### Crystals that contain lithium: formation energy, maximum zone-centre phonon frequency without LO shift and band gap

The following table collects calculated formation energy, maximum zone-centre phonon frequency without LO shift and band gap for 15 crystals that contain lithium. We obtain them with LDA in SIESTA. Unlike the other columns, the mean atomic mass comes from the formula alone, not from the calculations.

| crystal | structure | formation energy (eV/atom) | max. phonon at Γ, no LO shift (cm⁻¹) | mean atomic mass (u) | band gap (eV) |
|---|---|---|---|---|---|
| LiSc2Rh | Heusler | −0.584 | 411.49 | 49.94 | 0.00 |
| LiAl | Fd-3m | −0.208 | 392.47 | 16.96 | 0.00 |
| Li2GaBiO4 | P-3m1 | −1.748 | 929.71 | 44.57 | 0.95 |
| Li3Sb | P4/mmm | −0.509 | 395.20 | 35.65 | 0.00 |
| LiCd | Fd-3m | −0.295 | 374.35 | 59.67 | 0.00 |
| Li2O | rutile | −2.052 | 736.24 | 9.96 | 3.47 |
| LiAgPtSn | F-43m | −0.442 | 347.54 | 107.15 | 0.00 |
| LiSn2As2 | R-3m | −0.285 | 264.32 | 78.84 | 0.00 |
| LiHgN | half-Heusler | −0.126 | 330.00 | 73.85 | 0.00 |
| LiGa2Au | Heusler | −0.345 | 302.82 | 85.84 | 0.00 |
| Li2RuSb2 | Cmcm | −0.156 | 336.58 | 71.69 | 0.00 |
| Li2PdH4 | I4/mmm | −0.481 | 1927.87 | 17.76 | 0.91 |
| Li2MgO2 | P-3m1 | −2.525 | 628.73 | 14.04 | 5.28 |
| LiTaO3 | R-3 | −3.091 | 797.75 | 47.18 | 4.38 |
| LiGePb | P6_3/mmc | −0.086 | 299.80 | 95.59 | 0.00 |

The lowest maximum zone-centre phonon frequency without LO shift belongs to LiSn2As2 (264.32 cm⁻¹), the highest maximum zone-centre phonon frequency without LO shift to Li2PdH4 (1927.87 cm⁻¹). In most cases, a crystal with a higher formation energy shows a lower maximum zone-centre phonon frequency without LO shift. The tendency does not hold for Li2PdH4 and Li2MgO2. Although Li2PdH4 has a higher formation energy (−0.481 eV/atom against −2.525 eV/atom), its maximum zone-centre phonon frequency without LO shift is higher than that of Li2MgO2 (1927.87 cm⁻¹ against 628.73 cm⁻¹).

LDA usually gives band gaps that are smaller than the measured values.